### Crystals with the cubic perovskite structure: shear modulus and lattice parameter a

This table covers 15 crystals with the cubic perovskite structure. The shear modulus and lattice parameter a shown for each were calculated with SevenNet-l3i5, with SevenNet as the code.

| crystal | shear modulus (GPa) | a (Å) |
|---|---|---|
| BaSiO3 | 103 | 3.8384 |
| SrTiO3 | 100 | 3.9438 |
| SrHfO3 | 97 | 4.1406 |
| TiGeO3 | 84 | 3.8806 |
| MgTiO3 | 83 | 3.8418 |
| BaNbO3 | 77 | 4.1544 |
| BaRuO3 | 67 | 4.0639 |
| HfGeO3 | 67 | 4.0888 |
| RbNiF3 | 42 | 4.1349 |
| LaAlSe3 | 38 | 4.9316 |
| GaCoO3 | 32 | 3.6905 |
| LaFeS3 | 27 | 4.5266 |
| KHgCl3 | 9 | 5.3407 |
| RbPbI3 | 6 | 6.3583 |
| LiPbBr3 | 6 | 5.9375 |

Crystals with a higher shear modulus tend to have a smaller lattice parameter a, though not in every case. One exception is SrHfO3 compared with GaCoO3: SrHfO3 has the higher shear modulus of the two (97 GPa against 32 GPa), yet its lattice parameter a is larger (4.1406 Å against 3.6905 Å).